This table covers 16 point defects in crystals that contain oxygen. Its columns give the defect formation energy and gap between filled and empty levels. The numbers come from PBE calculations run in VASP.

<table>
<tr><th>crystal</th><th>crystal structure</th><th>defect</th><th>defect formation energy (eV)</th><th>gap between filled and empty levels (eV)</th></tr>
<tr><td>NbO2</td><td>I4_1/a</td><td>H interstitial, cell of 25 atoms</td><td>1.0</td><td>0.00</td></tr>
<tr><td>AlGaIn2O6</td><td>P-6m2</td><td>Li interstitial, cell of 31 atoms</td><td>0.3</td><td>0.00</td></tr>
<tr><td>Sc2SeO2</td><td>I4/mmm</td><td>Sc vacancy, cell of 44 atoms</td><td>8.2</td><td>0.00</td></tr>
<tr><td>ScAl2GaO6</td><td>R3</td><td>Al vacancy (site 1 of 2), cell of 39 atoms</td><td>12.0</td><td>0.00</td></tr>
<tr><td>Ag2PdO2</td><td>Immm</td><td>Ag-on-Pd antisite, cell of 35 atoms</td><td>0.8</td><td>0.00</td></tr>
<tr><td>ScCuTeO</td><td>Pmm2</td><td>Cu interstitial, cell of 33 atoms</td><td>0.5</td><td>0.00</td></tr>
<tr><td>HfTiO4</td><td>P-42_1m</td><td>Hf vacancy, cell of 23 atoms</td><td>15.9</td><td>0.00</td></tr>
<tr><td>VS2O8</td><td>R3</td><td>Li interstitial, cell of 34 atoms</td><td>−4.9</td><td>0.02</td></tr>
<tr><td>LiNbO3</td><td>R-3</td><td>Nb interstitial, cell of 41 atoms</td><td>2.1</td><td>0.12</td></tr>
<tr><td>TiSiO4</td><td>F-43m</td><td>Ti vacancy, cell of 23 atoms</td><td>16.7</td><td>0.40</td></tr>
<tr><td>ZnSnO3</td><td>R-3</td><td>O interstitial, cell of 41 atoms</td><td>2.1</td><td>0.89</td></tr>
<tr><td>TaNb2BiO10</td><td>Amm2</td><td>O vacancy (site 2 of 6), cell of 27 atoms</td><td>−0.9</td><td>1.56</td></tr>
<tr><td>MgZnO2</td><td>C2/m</td><td>O vacancy (next to 3 Mg and 3 Zn), cell of 31 atoms</td><td>4.8</td><td>2.07</td></tr>
<tr><td>Mg2SiGeO6</td><td>R3</td><td>O vacancy (site 1 of 2), cell of 39 atoms</td><td>5.7</td><td>2.77</td></tr>
<tr><td>LiNbGeO5</td><td>Pnma</td><td>O vacancy (site 1 of 4), cell of 31 atoms</td><td>3.2</td><td>2.77</td></tr>
<tr><td>Al3InO6</td><td>R3</td><td>Al-on-In antisite, cell of 40 atoms</td><td>−3.5</td><td>3.71</td></tr>
</table>

The defect formation energy is highest for the Ti vacancy in TiSiO4. Its value is 16.7 eV. The defect formation energy is lowest for the Li interstitial in VS2O8. Its value is −4.9 eV. The defect formation energy and the gap between filled and empty levels do not follow each other in any clear way. Knowing one does not tell you the other in this table.